Here we compare bulk moduli for 8 crystals that contain rhodium. The values come from calculations with r2SCAN, run in the unnamed code. The formula fixes the mean atomic mass. It is not an output of the calculations.

| crystal | bulk modulus (GPa) | mean atomic mass (u) |
|---|---|---|
| LaRh (Cmcm) | 77 | 121 |
| GdRh (CsCl type) | 109 | 130 |
| RhBi (P6_3/mmc) | 127 | 156 |
| SmRh2 (Fd-3m) | 140 | 119 |
| SrRh6As4 (P-6m2) | 179 | 91 |
| SiRh (Pnma) | 203 | 65 |
| AlRh (CsCl type) | 215 | 65 |
| SiRh (P2_13) | 246 | 65 |

In most cases, the mean atomic mass is lower when the bulk modulus is higher. This is a tendency, not a law. RhBi goes against this. Its bulk modulus is higher than that of LaRh, 127 GPa against 77 GPa. Yet its mean atomic mass is higher: 156 u against 121 u. Compare the two ends. SiRh (P2_13) shows the highest bulk modulus, 246 GPa. LaRh shows the lowest bulk modulus, 77 GPa.